Computed values: band gap and effective hole mass of crystals of two elements

Below are 8 crystals of two elements. For each, the band gap and effective hole mass were calculated. The calculations used rSCAN in GPAW. The geometries were not relaxed in these runs. They had been relaxed with r2SCAN+D3(BJ) before.

| crystal | band gap (eV) | hole mass (mₑ) |
|---|---|---|
| MoS2 (R3m) | 1.0 | 0.7 |
| SiS2 (P4_2/nmc) | 1.9 | 1.0 |
| TeI2 (rutile) | 0.9 | 0.8 |
| AlCl3 (C2/m) | 5.8 | 1.5 |
| SeI2 (rutile) | 1.0 | 1.3 |
| YCl3 (C2/m) | 5.0 | 1.5 |
| GaTe (R3m) | 0.6 | 0.2 |
| SI2 (rutile) | 1.1 | 1.1 |

In the series SI2 1.1 mₑ, SeI2 1.3 mₑ, TeI2 0.8 mₑ, one element changes, going down a group. The effective hole mass does not move in one direction throughout. In most pairs of crystals, the one with the larger effective hole mass also has the larger band gap. SeI2 is an exception. Its effective hole mass is larger than that of SiS2, 1.3 mₑ against 1.0 mₑ. Yet its band gap is smaller, 1.0 eV against 1.9 eV.